The defect formation energy, maximum shift of a host atom and outward shift of the neighbours shown here for 14 point defects in crystals that contain selenium are calculated values. VASP was used, with PBE+D3(BJ) as the method.

```
crystal    crystal structure                                                defect  defect formation energy (eV)  max. shift of a host atom (Å)  mean outward shift of neighbours (Å)
ZrWSeS3                 P3m1                    Zr-on-W antisite, cell of 24 atoms                         -1.50                          0.186                                   0.1
Zr2SeS3                 P3m1      Se-on-S antisite (site 1 of 3), cell of 24 atoms                          0.53                          0.037                                   0.0
ScSbTeSe2                R3m    Te-on-Se antisite (next to 6 Sb), cell of 30 atoms                          0.58                          0.090                                   0.1
GeSnSe4                P-3m1                   Se-on-Ge antisite, cell of 24 atoms                          0.72                          0.068                                   0.1
Hf4Te5Se3               P3m1     Te-on-Se antisite (site 3 of 3), cell of 36 atoms                          0.81                          0.086                                   0.1
SnSe2              CdI2 type                   Se-on-Sn antisite, cell of 27 atoms                          2.09                          0.038                                   0.0
Sn2SeS3                 P3m1      S-on-Sn antisite (site 2 of 4), cell of 36 atoms                          2.22                          0.139                                  -0.1
ZrTiSe4                 P2/m  Se vacancy (next to 1 Ti and 2 Zr), cell of 23 atoms                          2.51                          0.368                                   0.3
HfSnSe3S                P3m1     Sn-on-Se antisite (site 2 of 3), cell of 24 atoms                          2.57                          0.163                                   0.0
Mo4Se3S5                P3m1            Se vacancy (site 1 of 3), cell of 35 atoms                          2.74                          0.032                                   0.0
Mo2Se3S                 P3m1                           S vacancy, cell of 23 atoms                          3.60                          0.041                                   0.0
HfSnSe4                P-3m1           Se vacancy (next to 3 Hf), cell of 23 atoms                          3.82                          0.071                                   0.1
WMoTeSe3                P3m1                    Te-on-W antisite, cell of 24 atoms                          4.71                          0.218                                   0.1
W2Mo2Se7S               P3m1            Mo vacancy (site 2 of 2), cell of 35 atoms                          5.38                          0.049                                   0.0
```

The defect formation energy of the Mo vacancy in W2Mo2Se7S, 5.38 eV, is the highest value in the table. At the other end, -1.50 eV is obtained for the Zr-on-W antisite in ZrWSeS3. No clear relation between outward shift of the neighbours and defect formation energy is seen in this table. The 4 crystals that contain molybdenum have a mean defect formation energy of 4.11 eV, the others one of 1.44 eV. Defect energies are for neutral defects, with atoms exchanged with the pure elements.